The density of states near the Fermi level and work function of 13 films that contain germanium were determined by LDA calculations in GPAW 26.7.0 and are presented below. The crystal structures were relaxed beforehand with PBEsol.

```
crystal          crystal structure                     film  DOS within 0.2 eV of the Fermi level (states/eV per atom)  work function (eV)
ZrGe(100)                     Pnma                    3.5 Å                                                       0.82               3.457
MnAlGe(001)                 P4/nmm                   17.5 Å                                                       0.68               4.748
TiTaRu2Ge2(001)                  –  12 Å, Ta at the surface                                                       0.60               3.980
TaWSi2Ge2(010)                Amm2                    9.3 Å                                                       0.57               4.562
TiWSi2Ge2(100)                  C2                    8.3 Å                                                       0.56               4.659
Ta3Si2Ge4(001)                  C2                   20.0 Å                                                       0.54               4.603
WSiGe(100)                       –   8 Å, Ge at the surface                                                       0.54               5.061
Ti5Si2Ge8(010)                   –  11 Å, Si at the surface                                                       0.54               4.802
PdPtGe2(010)                Pmn2_1                    5.7 Å                                                       0.53               5.001
TiSiGe(010)                   C2/c                   12.5 Å                                                       0.50               4.786
TiRu2SiGe2(001)                  –  12 Å, Si at the surface                                                       0.47               5.147
PdPtSiGe(010)               P2_1/m                    7.2 Å                                                       0.44               5.011
PdPt5Ge3(010)                 Amm2                   11.8 Å                                                       0.31               5.430
```

The density of states near the Fermi level ranges from 0.31 states/eV per atom for PdPt5Ge3(010) to 0.82 states/eV per atom for ZrGe(100). The data indicate an inverse tendency: where the work function is larger, the density of states near the Fermi level is mostly lower. One departure from the trend concerns WSiGe(100) and TiSiGe(010): the work function of WSiGe(100) is larger (5.061 eV versus 4.786 eV), yet its density of states near the Fermi level (0.54 states/eV per atom) is higher than that of TiSiGe(010) (0.50 states/eV per atom). The mean density of states near the Fermi level is 0.43 states/eV per atom for the 3 crystals that contain palladium and 0.58 states/eV per atom for all others.